## Calculated density and mean nearest-neighbour distance of crystals of space group R-3c

The table below lists the density and mean nearest-neighbour distance I have calculated so far for 13 crystals of space group R-3c, using PBEsol in GPAW. I list the mean atomic mass for reference. It comes from the chemical formula, not from the calculations.

| crystal | density (g/cm³) | mean atomic mass (u) | mean nearest-neighbour distance (Å) |
|---|---|---|---|
| NaSe3N | 3.54 | 54.8 | 2.07 |
| CuAu2Sn3 | 10.59 | 135.6 | 2.69 |
| ZnCO3 | 4.47 | 25.1 | 1.45 |
| In2S3 | 4.95 | 65.2 | 2.55 |
| NiCl3 | 3.71 | 41.3 | 2.27 |
| Lu2S3 | 6.42 | 89.2 | 2.63 |
| Mn2Te3 | 7.58 | 98.5 | 2.62 |
| TaAl5 | 5.45 | 52.6 | 2.74 |
| AlBiSe3 | 6.80 | 94.6 | 2.59 |
| TlPbBr3 | 5.94 | 130.3 | 3.02 |
| ZrHgS3 | 5.83 | 77.6 | 2.49 |
| GaCl3 | 3.49 | 44.0 | 2.39 |
| LuBS3 | 4.59 | 56.4 | 1.98 |

I find the largest mean nearest-neighbour distance for TlPbBr3, at 3.02 Å, and the smallest mean nearest-neighbour distance for ZnCO3, at 1.45 Å. On the whole, a larger mean nearest-neighbour distance is mostly found in the crystals whose density is higher. I note an exception in AlBiSe3 compared with TaAl5: its density is higher (6.80 g/cm³ versus 5.45 g/cm³), while its mean nearest-neighbour distance is smaller (2.59 Å versus 2.74 Å).